## Listing of mean nearest-neighbour distance, density of states near the Fermi level and work function for films with (001) faces

The table lists mean nearest-neighbour distance, density of states near the Fermi level and work function for 14 films with (001) faces, calculated with PBEsol in VASP.

| crystal | crystal structure | film | mean nearest-neighbour distance (Å) | DOS within 0.2 eV of the Fermi level (states/eV per atom) | work function (eV) |
|---|---|---|---|---|---|
| Ir(001) | fcc | 5.8 Å | 2.65 | 1.2 | 5.476 |
| VNiAg(001) | – | 8 Å, Ag at the surface | 2.46 | 0.9 | 4.495 |
| ZrPt(001) | Cmcm | 8.5 Å | 2.69 | 0.8 | 4.164 |
| ReTe2(001) | – | 13 Å, Te at the surface | 2.63 | 0.6 | 4.627 |
| InAs(001) | rock salt | 16.9 Å | 2.79 | 0.6 | 4.585 |
| WMo2Ge(001) | – | 10 Å, Ge at the surface | 2.66 | 0.5 | 4.559 |
| Al12Mo(001) | Im-3 | 11.3 Å | 2.69 | 0.5 | 4.096 |
| TaNbC2(001) | – | 9 Å, Nb at the surface | 2.13 | 0.4 | 3.589 |
| In2AuSb2(001) | P2/c | 11.4 Å | 2.76 | 0.3 | 4.312 |
| CdSnTe2(001) | – | 13 Å, Cd at the surface | 2.94 | 0.3 | 4.746 |
| NiB(001) | Cmcm | 5.9 Å | 1.92 | 0.3 | 5.270 |
| MgAlAg(001) | – | 10 Å, Al at the surface | 2.80 | 0.3 | 3.937 |
| CoNi2Si6(001) | Immm | 22.6 Å | 2.30 | 0.2 | 4.872 |
| LaSb(001) | rock salt | 12.9 Å | 3.19 | 0.1 | 3.869 |

The density of states near the Fermi level and the mean nearest-neighbour distance show no clear relation here. The highest density of states near the Fermi level belongs to Ir(001) (1.2 states/eV per atom), the lowest to LaSb(001) (0.1 states/eV per atom).